We calculated net spin moment per atom and density for 13 crystals that contain oxygen. The method was PBEsol and the program was Quantum ESPRESSO. The results are collected in the table below.

```
crystal            net moment per atom (μB)  density (g/cm³)
NbVO4 (Imm2)                           0.33              3.3
Ba2CuB6O12 (R-3)                       0.05              4.2
TiVO4 (P-42_1m)                        0.17              4.5
Ti2MnO4 (spinel)                       0.53              4.7
Ti3VO6 (R3)                            0.10              4.8
TiNbO4 (Pnc2)                          0.16              5.2
Ni2SiO4 (spinel)                       0.57              5.4
LaTiO3 (P3m1)                          0.20              6.1
HfV2SiO8 (I-4)                         0.17              6.4
HfTi2NbO8 (P422)                       0.08              6.8
Mn3InAuO8 (Cm)                         0.69              7.0
MnCoAg2O4 (P-6m2)                      0.28              7.4
HfTiWMoO8 (Pm)                         0.14              7.7
```

Put the net spin moment per atom column next to the density column and no pattern appears. In this set there is no clear link between them. For the net spin moment per atom, the two ends of the range are Mn3InAuO8 and Ba2CuB6O12. Mn3InAuO8 sits at the top with 0.69 μB, and Ba2CuB6O12 sits at the bottom with 0.05 μB.